# Calculated mean nearest-neighbour distance and band gap of crystals that contain calcium

Using VASP with PBEsol, we computed mean nearest-neighbour distance and band gap for 18 crystals that contain calcium. The values follow.

```
crystal        structure  mean nearest-neighbour distance (Å)  band gap (eV)
CaMg2P2O8            R3m                                1.668           4.42
Ca2GeO4           I4/mmm                                1.982           3.22
SrCaTi2O6           I4mm                                2.018           1.97
CaSnO3               R3m                                2.084           1.41
SrCaHf2O6           Pmm2                                2.112           3.84
CaHfO2F2             R3m                                2.139           4.61
CaZrO3              Cmcm                                2.146           3.55
Ca2SnPbO6         P4/mmm                                2.203           0.00
CaLa2BiO6            R-3                                2.280           0.00
CaCd2PbO4         P4/mmm                                2.289           0.00
Ca3CdO4            Pm-3m                                2.377           1.16
SrCa2CO             P3m1                                2.402           0.00
CaCu2GeTe4           I-4                                2.633           0.00
CaAuP       half-Heusler                                2.754           0.00
CaGaAgSb2           P3m1                                2.799           0.00
CaIn2           P6_3/mmc                                3.008           0.00
Ca2SbBr            P-6m2                                3.022           1.21
CaYMg4             P-6m2                                3.169           0.00
```

A larger mean nearest-neighbour distance mostly goes with a smaller band gap. One case against the tendency is Ca2SbBr versus Ca2SnPbO6: mean nearest-neighbour distance 3.022 Å against 2.203 Å, but band gap 1.21 eV against 0.00 eV, so the band gap of Ca2SbBr is larger. CaYMg4 shows the largest mean nearest-neighbour distance here (3.169 Å), while CaMg2P2O8 shows the smallest (1.668 Å). CaSnO3 and SrCaHf2O6 have nearly the same mean nearest-neighbour distance (2.084 Å, 2.112 Å) but clearly different band gaps (1.41 eV, 3.84 eV). PBEsol usually gives band gaps smaller than measured. Whether every one of these crystals can be made is not shown by such calculations. Some exist only on paper.